The calculations cover 14 crystals that contain germanium. They were run with PBE in CP2K 2026.2. The table collects the resulting volume per atom and formation energy. Mean atomic mass needs no calculation of the crystal. The formula fixes it.

```
crystal             mean atomic mass (u)  volume per atom (Å³)  formation energy (eV/atom)
TiIrGe2 (Pmn2_1)                    96.3                 16.54                       −0.39
Si2Ge3Sn3 (Cm)                      78.8                 27.66                        0.11
Ge7Sn (Amm2)                        78.4                 25.62                        0.04
ZrCo5PtGe6 (Cmm2)                   78.2                 14.06                       −0.24
ZrPd3Si3Ge (Pm)                     70.9                 16.16                       −0.41
PdSiGe (I-4m2)                      69.0                 17.82                        0.06
Si2GePb3C6 (P31m)                   68.5                 15.00                        0.95
ZrHfTi2Si4Ge4 (P2)                  64.0                 16.42                       −0.46
HfTi3Si6Ge2 (P2)                    53.0                 15.30                       −0.49
Al3Ge2 (P4/mbm)                     45.2                 18.33                        0.18
GeSnO4 (C2)                         42.6                 20.48                       −1.28
NbSi5Ge3C3 (P3m1)                   40.6                 14.88                        0.16
Ge4SN4O (Cm)                        39.5                 15.20                       −0.27
TiGe2O6 (C222)                      32.1                 18.11                       −1.97
```

There is no clear tendency linking the volume per atom to the mean atomic mass here. The largest volume per atom in the table is that of Si2Ge3Sn3. The smallest is that of ZrCo5PtGe6. Keep one limit in mind. Such calculations cannot show that every crystal here can be made. Some have only been described on paper.